We calculated the minimum direct gaps of 6 crystals of four elements. The method was PBE0. The program was Quantum ESPRESSO 7.5. The results are collected in the table below. All structures had been relaxed in advance. That relaxation used LDA, a different method. The column with the mean atomic mass needs no calculation. You can get it from the formula alone.

```
crystal    structure  minimum direct gap (eV)  mean atomic mass (u)
CsBa2PBr2      P-6m2                      2.7                   100
CsBa2PI2       P-6m2                      2.7                   115
CsBa2PCl2      P-6m2                      2.7                    85
KNaH4N2           Pm                      4.2                    12
RbKH4N2           Pm                      4.5                    20
ZrHf2TiO8      P-4m2                      4.9                    52
```

A pattern appears when we sort by minimum direct gap. As the minimum direct gap becomes larger, the mean atomic mass mostly becomes lower. Some crystals may break the pattern. The trend has exceptions, and ZrHf2TiO8 and KNaH4N2 are one example. ZrHf2TiO8 has a larger minimum direct gap than KNaH4N2 (4.9 eV versus 4.2 eV). Still, the mean atomic mass of ZrHf2TiO8 is higher (52 u versus 12 u). Now split the table into two groups. 3 crystals contain phosphorus. Their mean minimum direct gap is 2.7 eV. The remaining crystals have a mean minimum direct gap of 4.5 eV.

Keep one limit in mind. These calculations do not show whether all of these crystals can be made. Some are known only on paper.